Volume per atom, formation energy and density of crystals of space group P6_3/mmc

Below are volume per atom, formation energy and density of 12 crystals of space group P6_3/mmc. They come from LDA calculations run in SIESTA 5.4.2. The mean atomic mass column is derived from the formula alone.

<table>
<tr><th>crystal</th><th>volume per atom (Å³)</th><th>formation energy (eV/atom)</th><th>mean atomic mass (u)</th><th>density (g/cm³)</th></tr>
<tr><td>AgSiB</td><td>13.5</td><td>0.4110</td><td>49</td><td>6.0</td></tr>
<tr><td>ZnSn3</td><td>23.4</td><td>0.1508</td><td>105</td><td>7.5</td></tr>
<tr><td>Cr2SbTe2</td><td>22.5</td><td>0.0697</td><td>96</td><td>7.1</td></tr>
<tr><td>WTe2</td><td>24.3</td><td>0.0013</td><td>146</td><td>10.0</td></tr>
<tr><td>SiS2</td><td>16.9</td><td>-0.4615</td><td>31</td><td>3.0</td></tr>
<tr><td>NbS</td><td>18.2</td><td>-0.8128</td><td>62</td><td>5.7</td></tr>
<tr><td>LiSe</td><td>18.4</td><td>-0.9546</td><td>43</td><td>3.9</td></tr>
<tr><td>SrPtAs</td><td>22.6</td><td>-1.0351</td><td>119</td><td>8.8</td></tr>
<tr><td>WS2</td><td>17.0</td><td>-1.1098</td><td>83</td><td>8.1</td></tr>
<tr><td>SiO2</td><td>16.9</td><td>-2.9543</td><td>20</td><td>2.0</td></tr>
<tr><td>NaYO2</td><td>16.3</td><td>-2.9980</td><td>36</td><td>3.7</td></tr>
<tr><td>MgO</td><td>10.9</td><td>-3.0421</td><td>20</td><td>3.1</td></tr>
</table>

For the volume per atom, MgO marks the low end of the table and WTe2 the high end. Where the volume per atom is larger, the mean atomic mass is usually higher too. One exception involves SiS2 and AgSiB. Of the two, SiS2 has the larger volume per atom, 16.9 Å³ to 13.5 Å³. Its mean atomic mass, at 31 u, is lower than the 49 u of AgSiB. The 3 crystals that contain oxygen have a mean volume per atom of 14.7 Å³. The others average 19.6 Å³.